**Calculated density of states near the Fermi level, formation energy and volume per atom of crystals of space group Imm2**

The table lists the density of states near the Fermi level, formation energy and volume per atom of 10 crystals of space group Imm2, calculated with PBEsol in VASP. The mean atomic mass is not calculated but follows from the formula.

```json
[
  {"crystal": "CuAuSn2", "DOS within 0.2 eV of the Fermi level (states/eV per atom)": 0.311, "formation energy (eV/atom)": -0.14, "volume per atom (Å³)": 20.4, "mean atomic mass (u)": 124.5},
  {"crystal": "Cu4Au3", "DOS within 0.2 eV of the Fermi level (states/eV per atom)": 0.269, "formation energy (eV/atom)": -0.03, "volume per atom (Å³)": 13.9, "mean atomic mass (u)": 120.7},
  {"crystal": "Ge4Sn2Pb3C", "DOS within 0.2 eV of the Fermi level (states/eV per atom)": 0.182, "formation energy (eV/atom)": 0.49, "volume per atom (Å³)": 27.4, "mean atomic mass (u)": 116.2},
  {"crystal": "Hf2GeC", "DOS within 0.2 eV of the Fermi level (states/eV per atom)": 0.680, "formation energy (eV/atom)": -0.23, "volume per atom (Å³)": 15.0, "mean atomic mass (u)": 110.4},
  {"crystal": "ZnSn2SeS2", "DOS within 0.2 eV of the Fermi level (states/eV per atom)": 0.156, "formation energy (eV/atom)": -0.34, "volume per atom (Å³)": 26.2, "mean atomic mass (u)": 74.3},
  {"crystal": "TaSi2Ge2C", "DOS within 0.2 eV of the Fermi level (states/eV per atom)": 0.327, "formation energy (eV/atom)": 0.27, "volume per atom (Å³)": 17.5, "mean atomic mass (u)": 65.7},
  {"crystal": "Sr2RuS2O2", "DOS within 0.2 eV of the Fermi level (states/eV per atom)": 0.434, "formation energy (eV/atom)": -1.61, "volume per atom (Å³)": 17.8, "mean atomic mass (u)": 53.2},
  {"crystal": "CoNiIrSi6", "DOS within 0.2 eV of the Fermi level (states/eV per atom)": 0.261, "formation energy (eV/atom)": -0.55, "volume per atom (Å³)": 13.5, "mean atomic mass (u)": 53.2},
  {"crystal": "AlNiCu", "DOS within 0.2 eV of the Fermi level (states/eV per atom)": 0.461, "formation energy (eV/atom)": -0.36, "volume per atom (Å³)": 11.7, "mean atomic mass (u)": 49.7},
  {"crystal": "Sc3CoB2C2", "DOS within 0.2 eV of the Fermi level (states/eV per atom)": 0.646, "formation energy (eV/atom)": -0.39, "volume per atom (Å³)": 11.6, "mean atomic mass (u)": 29.9}
]
```

Of these crystals, Ge4Sn2Pb3C has the highest formation energy, at 0.49 eV/atom, and Sr2RuS2O2 the lowest formation energy, at -1.61 eV/atom. A higher mean atomic mass tends to go with a higher formation energy. CuAuSn2 and Ge4Sn2Pb3C run against the tendency. CuAuSn2 has the higher mean atomic mass, 124.5 u against 116.2 u, yet the lower formation energy, -0.14 eV/atom against 0.49 eV/atom. Another exception concerns Hf2GeC, whose mean atomic mass of 110.4 u is higher than the 65.7 u of TaSi2Ge2C, but whose formation energy of -0.23 eV/atom is lower than the 0.27 eV/atom of TaSi2Ge2C. The 3 crystals that contain germanium have a mean formation energy of 0.18 eV/atom, the others one of -0.49 eV/atom.